Computed volume per atom and density for crystals of space group P6/mmm

For 12 crystals of space group P6/mmm, the table gives the volume per atom and density. These are calculated values, obtained with PBE in the unnamed plane-wave code. The mean atomic mass is not a result of the calculations. It follows directly from the formula. Keep in mind that PBE typically overestimates volumes by a small amount, so the densities are slightly too low.

```
crystal   mean atomic mass (u)  volume per atom (Å³)  density (g/cm³)
In3Sb2As                   110                  26.8            6.851
HfB3N                       45                  10.1            7.361
AuOs3                      192                  22.4           14.217
Si2Bi2S                    101                  25.9            6.488
Sb2P3H                      56                  20.4            4.585
TaNb2N3                     68                  12.2            9.250
TaAl2N3                     46                   9.9            7.739
Cs2Ta                      149                  41.5            5.955
SbTe2O3                     71                  19.1            6.160
Zr3O2                       61                  16.5            6.155
Cr                          52                  11.8            7.292
Ga2SeS3                     52                  34.0            2.561
```

Crystals with a larger volume per atom mostly have a higher mean atomic mass as well, though the trend is not strict. The trend does not hold for Ga2SeS3 and SbTe2O3. With 34.0 Å³ against 19.1 Å³, Ga2SeS3 has the larger volume per atom, and still its mean atomic mass, at 52 u, is lower than that of SbTe2O3, at 71 u. The volume per atom spans from 9.9 Å³ for TaAl2N3 to 41.5 Å³ for Cs2Ta.